We calculated density and mean nearest-neighbour distance for 8 crystals that contain mercury with PET-OMAD-S, using UPET. The table gives the results. The mean atomic mass is derived from the formula rather than computed.

\begin{tabular}{lrrrr}
\hline
crystal & structure & density (g/cm³) & mean atomic mass (u) & mean nearest-neighbour distance (Å) \\
\hline
Mg5Hg3Se4S4 & R3m & 4.788 & 72.96 & 2.520 \\
HgBiS2 & P3m1 & 7.200 & 118.42 & 2.579 \\
ZnHg3Te2Se2 & Cm & 7.511 & 135.04 & 2.609 \\
CdHgO2 & P4/mmm & 10.575 & 86.25 & 2.378 \\
Mg3Zn2HgSe2S4 & Cm & 4.179 & 57.54 & 2.416 \\
Li2HgSiSe4 & Ama2 & 4.857 & 69.80 & 2.376 \\
Na2HgSnSe3S & Cm & 4.929 & 79.28 & 2.609 \\
Zn3HgS4 & P-4m2 & 5.291 & 65.62 & 2.351 \\
\hline
\end{tabular}

The mean atomic mass and the mean nearest-neighbour distance largely follow each other: a higher mean atomic mass usually comes with a larger mean nearest-neighbour distance. CdHgO2 departs from this. Its mean atomic mass is higher than that of Mg5Hg3Se4S4 (86.25 u against 72.96 u), yet its mean nearest-neighbour distance is smaller (2.378 Å against 2.520 Å).